Below are surface energy, mean nearest-neighbour distance and band gap for 9 films with (111) faces. Every value is a calculated result. The calculations used r2SCAN and were run in VASP 6.6.1.

| crystal | crystal structure | film | surface energy (J/m²) | mean nearest-neighbour distance (Å) | band gap (eV) |
|---|---|---|---|---|---|
| Ru2P(111) | antifluorite | 9.5 Å | 1.91 | 2.369 | 0.000 |
| YSn3(111) | Cu3Au type | 8.0 Å | 0.44 | 3.173 | 0.000 |
| Pd3Sn(111) | Cu3Au type | 11.5 Å | 1.27 | 2.804 | 0.000 |
| Ga2Au(111) | antifluorite | 10.5 Å | 0.76 | 2.636 | 0.000 |
| Cu2O(111) | Pn-3m | 7.2 Å | 0.99 | 1.838 | 0.749 |
| Mg2Si(111) | antifluorite | 7.3 Å | 0.68 | 2.700 | 1.000 |
| K2S(111) | antifluorite | 8.5 Å | 0.20 | 3.204 | 2.512 |
| CdF2(111) | fluorite | 9.3 Å | 0.48 | 2.341 | 3.915 |
| BaCl2(111) | fluorite | 16.7 Å | 0.22 | 3.164 | 6.088 |

The data show an inverse tendency. A larger band gap generally comes with a lower surface energy. Compare Cu2O(111) with YSn3(111). The band gap is 0.749 eV for Cu2O(111) and 0.000 eV for YSn3(111), so it is larger for Cu2O(111). The surface energy is 0.99 J/m² for Cu2O(111) and 0.44 J/m² for YSn3(111), which is higher for Cu2O(111).